### Minimum direct gap and effective electron mass across crystals that contain zinc

Logged here are 6 crystals that contain zinc with their minimum direct gap and effective electron mass, computed at the PBEsol level using GPAW. Before these calculations, all structures were relaxed with LDA. Mean atomic masses are worked out from the formulae alone and are not part of the computed results.

| crystal | structure | minimum direct gap (eV) | electron mass (mₑ) | mean atomic mass (u) |
|---|---|---|---|---|
| Zn3TeS2 | P3m1 | 0.313 | 0.1 | 64.6 |
| ZnCd3Te2Se2 | Cmm2 | 0.551 | 0.1 | 102.0 |
| MgZn2CdO4 | Pm | 0.685 | 0.2 | 41.4 |
| MgZn3Cd2Se6 | P31m | 1.125 | 0.1 | 76.6 |
| Zn4WO7 | F-43m | 2.778 | 1.1 | 46.4 |
| Cs2ZnS2 | Ibam | 2.991 | 0.3 | 79.1 |

On the whole, crystals with a larger effective electron mass also have a larger minimum direct gap. The tendency is not without exceptions. Compare MgZn2CdO4 and MgZn3Cd2Se6. Although MgZn2CdO4 has the larger effective electron mass (0.2 mₑ, with 0.1 mₑ for MgZn3Cd2Se6), its minimum direct gap is smaller, at 0.685 eV against 1.125 eV. The 3 crystals that contain cadmium have a mean effective electron mass of 0.1 mₑ, against 0.5 mₑ for the others.